The mean nearest-neighbour distance and surface energy shown for the following 7 films that contain iodine were obtained by calculation, with PET-OMat-S as the method and UPET as the code.

```
crystal          crystal structure    film  mean nearest-neighbour distance (Å)  surface energy (J/m²)
TlI(001)                 rock salt  14.2 Å                                3.405                   0.05
NaI(001)                 rock salt  12.8 Å                                3.208                   0.08
RbKIBr(110)                 P4/mmm   7.1 Å                                3.486                   0.08
Na3I2Br(11-20)               P-6m2   6.5 Å                                2.987                   0.17
K3I2Br(10-10)                P-3m1   8.6 Å                                3.309                   0.20
Mg2AsI(11-20)                  R3m  11.2 Å                                2.612                   0.26
KMgNiIO6(11-20)               P312   5.2 Å                                2.005                   0.98
```

- As a rule, the surface energy is lower where the mean nearest-neighbour distance is larger, though the trend is not strict.
- Compare RbKIBr(110) with TlI(001): the mean nearest-neighbour distance is 3.486 Å for RbKIBr(110) and 3.405 Å for TlI(001), so RbKIBr(110) has the larger mean nearest-neighbour distance. Its surface energy, however, is higher, 0.08 J/m² against 0.05 J/m².
- The mean nearest-neighbour distance is largest for RbKIBr(110) and smallest for KMgNiIO6(11-20), with values of 3.486 Å and 2.005 Å.